## Mean nearest-neighbour distance, interlayer binding energy and minimum direct gap for sheets that contain selenium

Calculated values (PBE+D3(BJ), VASP 6.6.1) of the mean nearest-neighbour distance, interlayer binding energy and minimum direct gap are tabulated for 14 sheets that contain selenium.

| crystal | form | mean nearest-neighbour distance (Å) | binding energy of the two layers (J/m²) | minimum direct gap (eV) |
|---|---|---|---|---|
| WSeS | parallel, Se over W | 2.45 | 0.5340 | 1.113 |
| BiSbSe3 | turned 180°, Se over Se | 2.86 | 0.2189 | 0.673 |
| Sb2Se3 | parallel, Se over a deeper Se | 2.83 | 0.4094 | 0.332 |
| BiSbTe2Se | parallel, Te over Te | 3.01 | 0.2423 | 0.740 |
| WSe2 | parallel, Se over W | 2.54 | 0.5498 | 1.598 |
| MoSe2 | parallel, Se over Mo | 2.53 | 0.5290 | 1.482 |
| ScBiTeSe2 | turned 180°, Te over Sc | 2.83 | 0.3608 | 0.399 |
| Ga2SeS | turned 180°, S over Se | 2.41 | 0.1964 | 1.905 |
| WTeSe | turned 180°, Te over a hollow | 2.61 | 0.5169 | 0.949 |
| Sb2Te2Se | parallel, Se over Sb | 2.95 | 0.3766 | 0.460 |
| Sc2CdSe4 | turned 180°, Se over Sc | 2.55 | 0.3039 | 1.186 |
| ZnSnSe2 | parallel, Se over Zn | 2.57 | 0.3133 | 0.892 |
| MoSeS | parallel, S over a hollow | 2.45 | 0.5115 | 0.979 |
| MoTeSe | turned 180°, Se over Mo | 2.60 | 0.5731 | 0.861 |

A tendency is seen for the mean nearest-neighbour distance to be smaller in crystals whose minimum direct gap is larger. BiSbTe2Se and Sb2Se3 run against this. BiSbTe2Se has the larger minimum direct gap (0.740 eV against 0.332 eV), but its mean nearest-neighbour distance, 3.01 Å, is larger than the 2.83 Å of Sb2Se3. The mean nearest-neighbour distance of BiSbTe2Se, 3.01 Å, is the largest mean nearest-neighbour distance in the table. At the other end stands Ga2SeS with 2.41 Å.